The following values of the volume per atom and band gap refer to 15 crystals of three elements and were obtained from AM05 calculations performed with SIESTA 5.4.2.

```
crystal          structure  volume per atom (Å³)  band gap (eV)
LaLuN2              P4/mmm                  15.9            0.0
CoPt3Si4                Pm                  13.9            0.0
LiCdAu6             P4/mmm                  16.9            0.0
HfVSi2              Pmn2_1                  14.7            0.0
Hf5As5O2              C2/m                  16.8            0.0
SrMg2Sb2             P-3m1                  30.1            1.1
MgZn2O3              I-4m2                  12.0            1.6
NbAlO4               I-4m2                  11.5            1.7
MgSnO2              P4/nmm                  14.0            1.8
LiInO2            I4_1/amd                  11.2            1.9
Mg4Se3S              Pm-3m                  20.0            2.0
Al2TeS2             I4_1md                  25.2            2.6
RbMnF3    cubic perovskite                  15.2            2.9
TaGaO4            I4_1/amd                  11.1            3.6
Si3GeO8               P3m1                  18.4            4.6
```

- No consistent relation between the band gap and the volume per atom can be seen in these data.
- Averaged over the 7 crystals that contain oxygen, the volume per atom is 13.6 Å³. For the others it is 19.0 Å³.
- The largest volume per atom in the table belongs to SrMg2Sb2 (30.1 Å³), the smallest to TaGaO4 (11.1 Å³).